**Lattice parameter c and heat capacity at 300 K for a set of crystals of space group C2/m that contain oxygen**

Using PET-OMAD-S as implemented in UPET, the lattice parameter c and heat capacity at 300 K of 20 crystals of space group C2/m that contain oxygen were calculated. The results are shown below.

| crystal | c (Å) | isobaric heat capacity at 300 K (J/(K·mol of atoms)) |
|---|---|---|
| Al2O3 | 5.6461 | 16.3 |
| Sc2Si2O7 | 4.6973 | 16.9 |
| In2Si2O7 | 4.7209 | 17.3 |
| Y2Si2O7 | 4.7297 | 17.4 |
| Lu2Si2O7 | 4.8167 | 17.8 |
| NaLi2Co3O6 | 5.0901 | 18.5 |
| AlCu3Rh2O6 | 5.9032 | 18.6 |
| TiO2 | 6.5396 | 18.8 |
| Ga2O3 | 5.8218 | 18.8 |
| Al2InCu3O6 | 5.9416 | 18.9 |
| AlGa2Cu3O6 | 5.9304 | 19.1 |
| InCu3Rh2O6 | 5.9654 | 19.3 |
| AlIn2Cu3O6 | 6.0048 | 19.6 |
| ScGa2Cu3O6 | 5.9606 | 19.7 |
| Sc2GaCu3O6 | 5.9493 | 19.7 |
| Ga2InCu3O6 | 5.9965 | 19.9 |
| In2Cu3RhO6 | 6.0238 | 19.9 |
| GaIn2Cu3O6 | 6.0396 | 20.1 |
| NaLi2Rh3O6 | 5.1337 | 20.2 |
| La4SeSO4 | 6.9116 | 23.1 |

Crystals with a larger lattice parameter c mostly also have a higher heat capacity at 300 K. Not every pair follows the pattern. For TiO2 and NaLi2Rh3O6, the lattice parameters c are 6.5396 Å and 5.1337 Å, so TiO2 has the larger lattice parameter c, yet the heat capacities at 300 K are 18.8 J/(K·mol of atoms) and 20.2 J/(K·mol of atoms), and the heat capacity at 300 K of TiO2 is the lower one.